## Elastic constant C12, elastic constant C11 and elastic constant C44 of crystals of space group P4mm

Here are 18 crystals of space group P4mm, with their elastic constant C12, elastic constant C11 and elastic constant C44 as calculated with PET-OMAD-S using UPET 0.3.1.

<table>
<tr><th>crystal</th><th>C12 (GPa)</th><th>C11 (GPa)</th><th>C44 (GPa)</th></tr>
<tr><td>Ga2InAsP2</td><td>62.71</td><td>134.2</td><td>15.6</td></tr>
<tr><td>Ba2ScVN4</td><td>131.82</td><td>162.4</td><td>33.5</td></tr>
<tr><td>Hf2Nb2CN3</td><td>223.92</td><td>473.3</td><td>118.8</td></tr>
<tr><td>TiTaV2Ge2</td><td>202.34</td><td>196.8</td><td>68.5</td></tr>
<tr><td>Sr2H2BrCl</td><td>22.84</td><td>72.9</td><td>25.0</td></tr>
<tr><td>Hf3TiCN3</td><td>189.19</td><td>465.3</td><td>131.0</td></tr>
<tr><td>Zr2Si2SeS</td><td>81.99</td><td>218.3</td><td>75.2</td></tr>
<tr><td>Al7Cu3Ir2Ru2</td><td>132.03</td><td>251.9</td><td>102.2</td></tr>
<tr><td>Ti2Nb2CN3</td><td>235.57</td><td>468.8</td><td>128.5</td></tr>
<tr><td>TiAlCu2</td><td>104.22</td><td>151.0</td><td>96.5</td></tr>
<tr><td>Zr2Nb2CN3</td><td>225.94</td><td>442.4</td><td>108.5</td></tr>
<tr><td>BaScAg2Sb4</td><td>50.62</td><td>80.8</td><td>27.5</td></tr>
<tr><td>Cu3Se2</td><td>51.00</td><td>119.6</td><td>18.3</td></tr>
<tr><td>Al3NiIrRu</td><td>147.30</td><td>305.5</td><td>115.4</td></tr>
<tr><td>InCuSn</td><td>48.77</td><td>69.7</td><td>3.6</td></tr>
<tr><td>Cu3Ag3Sn2</td><td>104.01</td><td>103.9</td><td>33.8</td></tr>
<tr><td>W3MoSi5Ge3</td><td>118.69</td><td>364.2</td><td>152.6</td></tr>
<tr><td>BaHfAg2Sb4</td><td>56.96</td><td>88.7</td><td>30.1</td></tr>
</table>

W3MoSi5Ge3 tops the list for elastic constant C44 with 152.6 GPa, while InCuSn comes last with 3.6 GPa. By and large, the higher the elastic constant C11, the higher the elastic constant C44.

Not every pair fits. With an elastic constant C11 of 134.2 GPa, Ga2InAsP2 is ahead of BaScAg2Sb4 at 80.8 GPa, but its elastic constant C44 of 15.6 GPa is lower than the 27.5 GPa of BaScAg2Sb4. The comparison of Hf2Nb2CN3 with W3MoSi5Ge3 runs against the trend as well. Although Hf2Nb2CN3 has the higher elastic constant C11 (473.3 GPa versus 364.2 GPa), the elastic constant C44 of Hf2Nb2CN3, at 118.8 GPa, is lower than the 152.6 GPa found for W3MoSi5Ge3. Split the table in two. The 4 crystals that contain carbon average 121.7 GPa in elastic constant C44, the remainder 57.0 GPa.